## Computed minimum direct gap, formation energy, volume per atom and density for crystals that contain zirconium

Using PBE+D3(BJ) in VASP, we calculated the minimum direct gap, formation energy, volume per atom and density of 10 crystals that contain zirconium, and the results are listed below.

```
crystal           minimum direct gap (eV)  formation energy (eV/atom)  volume per atom (Å³)  density (g/cm³)
ZrHf2Se5S (P3m1)                    0.892                     -1.3920                 23.83              6.8
ZrSe2 (P4_2/nmc)                    0.510                     -1.0998                 23.41              5.9
ZrHfSe2S2 (Pm)                      0.621                     -1.5072                 23.13              5.9
ZrPtS4 (P2/c)                       0.937                     -0.9706                 20.03              5.7
ZrHf2S6 (P-31m)                     1.523                     -1.6850                 21.60              5.5
ZrSiGe2O8 (Pmm2)                    2.535                     -2.1128                 10.94              5.0
Zr2PtSnS8 (C2/m)                    0.922                     -0.9904                 21.11              4.9
ZrHfS6 (Pm)                         1.137                     -1.3752                 20.04              4.8
Zr5Se2S8 (P-3m1)                    0.952                     -1.5970                 22.30              4.3
Zr5SeS9 (P3m1)                      0.990                     -1.6291                 22.05              4.1
```

At the top end of the volume per atom range sits ZrHf2Se5S with 23.83 Å³, and at the bottom end sits ZrSiGe2O8 with 10.94 Å³. There is a general tendency for the minimum direct gap to be smaller in crystals whose volume per atom is larger. Exceptions exist. For ZrHf2S6, the volume per atom is 21.60 Å³ and the minimum direct gap 1.523 eV, for ZrPtS4 they are 20.03 Å³ and 0.937 eV, so the volume per atom of ZrHf2S6 is larger while its minimum direct gap is larger. The 5 crystals that contain selenium have a mean volume per atom of 22.94 Å³. The rest average 18.74 Å³.